Maximum atomic spin moment and formation energy for a set of crystals that contain manganese

The table lists the maximum atomic spin moment and formation energy of 15 crystals that contain manganese. All values were calculated with LDA in VASP.

| crystal | max. spin moment of an atom (μB) | formation energy (eV/atom) |
|---|---|---|
| Sr4ZrTiMn2O12 (I4/mmm) | 2.54 | -3.113 |
| YMnO3 (P6_3/mmc) | 3.45 | -2.919 |
| Gd2MnRuO6 (Fm-3m) | 6.67 | -2.527 |
| RbVMnO6 (Imma) | 0.90 | -2.036 |
| MnCo2O4 (spinel) | 3.72 | -1.495 |
| MnMoN2 (P6_3/mmc) | 1.91 | -0.749 |
| Mn2CrGaN (Pmm2) | 0.99 | -0.479 |
| MnNiS2 (Imma) | 3.06 | -0.394 |
| MnNiS2 (R-3m) | 3.14 | -0.384 |
| MnCdSb2S2 (Pm) | 1.97 | -0.249 |
| MnFe2Ni8Pt (Pmmm) | 3.01 | -0.060 |
| Mn3FeCo12 (P4/mmm) | 1.95 | -0.012 |
| MnFe2Ni2Pd3 (Pmmm) | 2.58 | 0.063 |
| Mn3Fe3Sn2 (P-6m2) | 1.70 | 0.099 |
| Mn4Zn3Pd (Im-3m) | 2.96 | 0.225 |

Across these crystals, the maximum atomic spin moment and the formation energy varied without any clear relation to each other. The maximum atomic spin moment ranged from 0.90 μB for RbVMnO6 to 6.67 μB for Gd2MnRuO6. A close match in maximum atomic spin moment (2.54 μB for Sr4ZrTiMn2O12, 2.58 μB for MnFe2Ni2Pd3) did not carry over to the formation energy, which was -3.113 eV/atom and 0.063 eV/atom respectively.